# The band gap, density and volume per atom of crystals of space group Cmc2_1 that contain nitrogen

For each of 6 crystals of space group Cmc2_1 that contain nitrogen, the table gives the band gap, density and volume per atom, computed with r2SCAN+rVV10 using the unnamed code.

| crystal | band gap (eV) | density (g/cm³) | volume per atom (Å³) |
|---|---|---|---|
| Si2N2O | 5.58 | 2.825 | 11.8 |
| NaGe2N3 | 3.10 | 4.809 | 12.1 |
| Hf2GeN2O3 | 2.48 | 8.040 | 13.1 |
| AlIn2N3 | 0.94 | 6.097 | 13.6 |
| GaIn2N3 | 0.49 | 6.771 | 14.0 |
| Ga3AsN2 | 1.81 | 6.058 | 14.3 |

A higher density tends to go with a smaller band gap in this table. The trend is not without exceptions. The density of Hf2GeN2O3 is higher than that of AlIn2N3, 8.040 g/cm³ compared with 6.097 g/cm³, but the band gap of Hf2GeN2O3 is larger: 2.48 eV against 0.94 eV. For density, Hf2GeN2O3 sits at the upper end of the table with 8.040 g/cm³ and Si2N2O at the lower end with 2.825 g/cm³.